# Data set of single layers that contain germanium: mean nearest-neighbour distance and band gap

The mean nearest-neighbour distance and band gap listed here for 10 single layers that contain germanium are calculated values. We obtained them with PBE+D3(BJ) in VASP.

\begin{tabular}{lrr}
\hline
crystal & mean nearest-neighbour distance (Å) & band gap (eV) \\
\hline
GeBi2I2 & 3.06 & 0.000 \\
Al2GePbI2 & 2.83 & 0.000 \\
GeSnBi4Se8 & 2.83 & 0.000 \\
Tl2GePbTe2 & 2.82 & 0.000 \\
CdGeBr6 & 2.55 & 1.488 \\
ZnSiGe2Te2 & 2.51 & 0.000 \\
Ge & 2.36 & 0.000 \\
GeS2 & 2.25 & 1.462 \\
Ge2CO2 & 1.85 & 1.711 \\
Si3GeC2O4 & 1.73 & 2.255 \\
\hline
\end{tabular}

Across the table, a larger band gap tends to go with a smaller mean nearest-neighbour distance. CdGeBr6 and Ge go against this tendency. CdGeBr6 has the larger band gap of the two (1.488 eV against 0.000 eV), yet its mean nearest-neighbour distance (2.55 Å) is larger than that of Ge (2.36 Å). The mean nearest-neighbour distance ranges from 1.73 Å for Si3GeC2O4 to 3.06 Å for GeBi2I2.